## Point defects in crystals that contain antimony: defect formation energy, outward shift of the neighbours and maximum shift of a host atom

The values of defect formation energy, outward shift of the neighbours and maximum shift of a host atom in the table come from PET-OMat-S calculations in UPET 0.3.1 on 12 point defects in crystals that contain antimony.

```
crystal      crystal structure                                                       defect  defect formation energy (eV)  mean outward shift of neighbours (Å)  max. shift of a host atom (Å)
ScSb3Te4Se2                  –     Te-on-Se antisite (3-fold site), sheet, cell of 20 atoms                         0.523                                   0.1                           0.18
MgSb2O6               P4_2/mnm                                 Sb vacancy, cell of 35 atoms                        12.729                                   0.1                           0.15
BiSbTe3                      –                   Bi-on-Sb antisite, sheet, cell of 20 atoms                        −0.237                                   0.1                           0.09
BiSbS3                       –                          Sb vacancy, sheet, cell of 19 atoms                         2.944                                   0.0                           0.39
Ga6Sb2As3P                  Cm            Ga-on-As antisite (site 3 of 3), cell of 24 atoms                         1.364                                   0.0                           0.09
Sr3Zn4Sb4                 Immm                  Sr vacancy (17-fold site), cell of 32 atoms                         1.671                                   0.0                           0.15
AuSb2                     Pa-3                                 Sb vacancy, cell of 23 atoms                         0.835                                  −0.1                           0.40
BiSbTe2Se                    –  Se vacancy (next to 2 Bi and 4 Sb), sheet, cell of 19 atoms                         2.044                                  −0.2                           0.29
In5Sb2As2P                  Cm                   As vacancy (site 2 of 2), cell of 29 atoms                         2.005                                  −0.2                           0.86
K3Sb                     Fm-3m                    K vacancy (next to 8 K), cell of 31 atoms                         0.011                                  −0.3                           0.27
Al2Ga3InSb6               P3m1         Sb vacancy (next to 1 Al and 3 Ga), cell of 35 atoms                         2.726                                  −0.4                           0.52
GaIn3Sb4                 I-42m                   In vacancy (site 2 of 2), cell of 39 atoms                         1.946                                  −0.5                           0.47
```

Where the maximum shift of a host atom is larger, the outward shift of the neighbours is usually smaller. An exception is the Te-on-Se antisite in ScSb3Te4Se2, whose maximum shift of a host atom of 0.18 Å is larger than that of the Ga-on-As antisite in Ga6Sb2As3P (0.09 Å), while its outward shift of the neighbours, 0.1 Å, is larger than that of the Ga-on-As antisite in Ga6Sb2As3P, 0.0 Å. The defects are neutral, and their energies refer to atoms exchanged with the pure elements.